### Calculated density, bulk modulus, Debye temperature and shear modulus for crystals of two elements

None of the numbers in this table were measured. They are the density, bulk modulus, Debye temperature and shear modulus of 19 crystals of two elements, computed with PET-OMat-S in UPET.

```
crystal    structure  density (g/cm³)  bulk modulus (GPa)  elastic Debye temperature (K)  shear modulus (GPa)
MoN        NiAs type            9.091               323.8                          592.8                  134
Cr6C5           C2/m            6.051               205.7                          758.1                  142
GaPt2          P-62m           16.682               195.0                          195.9                   35
Ni3Pd         I4/mmm            9.771               187.5                          401.9                   74
ZrPd5          F-43m           10.384               158.9                          313.0                   59
Fe5Ni3            C2            8.317               158.1                          377.5                   54
Cr4N3         I4/mmm            6.465               157.7                          658.9                  114
Lu2O3          P-3m1           10.436               157.7                          302.4                   46
CoCu3     Cu3Au type            8.907               149.9                          358.0                   52
AuPd          P4/mmm           15.219               149.2                          179.1                   28
CoAu4           I4/m           16.748               135.7                          140.3                   19
Zn3Pt2      P6_3/mmc           11.003               105.8                          167.3                   18
MnCo7           Cmm2            8.919               100.0                          478.6                   94
MnGa2         P4/mmm            6.673                99.5                          417.6                   68
ThP2            Pnma            7.494                98.1                          340.9                   62
HfZn3          Fm-3m            9.535                95.1                          194.4                   20
Mg7Pd3         Im-3m            4.000                57.8                          260.6                   18
SiSn     zinc blende            4.355                52.4                          314.1                   37
La3Pb     Cu3Au type            7.896                39.9                          158.8                   18
```

- The Debye temperature and the shear modulus are broadly linked, in that crystals with a higher Debye temperature mostly show a higher shear modulus.
- The tendency does not hold everywhere. Compared with AuPd, Mg7Pd3 has a higher Debye temperature (260.6 K against 179.1 K) but a lower shear modulus (18 GPa against 28 GPa).
- The highest Debye temperature belongs to Cr6C5 (758.1 K), while CoAu4 has the lowest (140.3 K).